### Formation energy and mean nearest-neighbour distance of crystals of space group Imm2

This table holds calculated formation energy and mean nearest-neighbour distance for 15 crystals of space group Imm2. The method is PBE, the program VASP. The mean atomic mass needs no calculation beyond the formula.

| crystal | formation energy (eV/atom) | mean atomic mass (u) | mean nearest-neighbour distance (Å) |
|---|---|---|---|
| Ba3SrBiSb | −0.83 | 138.4 | 3.58 |
| Zn3Cd4Te7 | −0.45 | 109.9 | 2.75 |
| Ga3BiSbP | −0.11 | 95.1 | 2.59 |
| HfReTe2S2 | −0.69 | 114.0 | 2.55 |
| Mn2HgSe2S | −0.33 | 83.4 | 2.52 |
| Hf2CoRu2Si4 | −0.45 | 81.2 | 2.44 |
| BaSrHf2O6 | −3.38 | 67.8 | 2.21 |
| ZrHf2Ti2N5 | −1.72 | 61.4 | 2.21 |
| Zn3Ge3As4F4 | −0.71 | 56.4 | 2.17 |
| Zr3Hf3N8 | −1.60 | 65.8 | 2.13 |
| TiMo3CN | −0.44 | 60.3 | 2.08 |
| Si4Ge3C3 | 0.64 | 36.6 | 2.08 |
| Al2SnPbO6 | −2.04 | 47.6 | 1.98 |
| Li3GeC2 | 0.28 | 19.6 | 1.88 |
| NbAlO4 | −2.82 | 30.6 | 1.84 |

No clear link between mean nearest-neighbour distance and formation energy appears in these data.